Computed band gap and volume per atom of crystals that contain germanium

Here 12 crystals that contain germanium are listed with band gap and volume per atom. These values were calculated in VASP with vdW-DF-cx. The mean atomic mass is taken from the formula, not from the calculations.

| crystal | band gap (eV) | volume per atom (Å³) | mean atomic mass (u) |
|---|---|---|---|
| HfSi2GeO8 (Imm2) | 2.812 | 9.46 | 36.27 |
| SiGe5N8 (R-3m) | 2.078 | 9.95 | 35.95 |
| TiGeO3 (cubic perovskite) | 2.033 | 11.41 | 33.70 |
| HfGeO3 (cubic perovskite) | 1.466 | 13.43 | 59.82 |
| Si2GeSn3N8 (Cm) | 1.080 | 11.16 | 42.64 |
| Si7Ge (Amm2) | 0.432 | 20.55 | 33.65 |
| SiGe (wurtzite) | 0.402 | 21.72 | 50.36 |
| TiGeSeO2 (Pmm2) | 0.402 | 15.69 | 46.29 |
| GeSb2Te4 (R3m) | 0.186 | 30.36 | 118.08 |
| Si5Ge6Pb (Cm) | 0.000 | 23.17 | 65.28 |
| PdGe (Pnma) | 0.000 | 16.10 | 89.53 |
| Ge3C (P-4m2) | 0.000 | 16.95 | 57.48 |

In the table, 4 crystals contain oxygen. Their mean band gap is 1.678 eV, against 0.522 eV for the rest. Crystals with a larger volume per atom mostly have a smaller band gap. The rule has exceptions.

The tendency fails for SiGe and PdGe. The volume per atom is 21.72 Å³ for SiGe and 16.10 Å³ for PdGe. The band gap is 0.402 eV for SiGe and 0.000 eV for PdGe, so that of SiGe is larger. Another departure from the tendency involves GeSb2Te4 and Ge3C. Of the two, GeSb2Te4 has the larger volume per atom (30.36 Å³ versus 16.95 Å³). Its band gap is larger, however, with 0.186 eV versus 0.000 eV for Ge3C. These results say nothing about whether each crystal can be synthesized. Some of the crystals exist only on paper.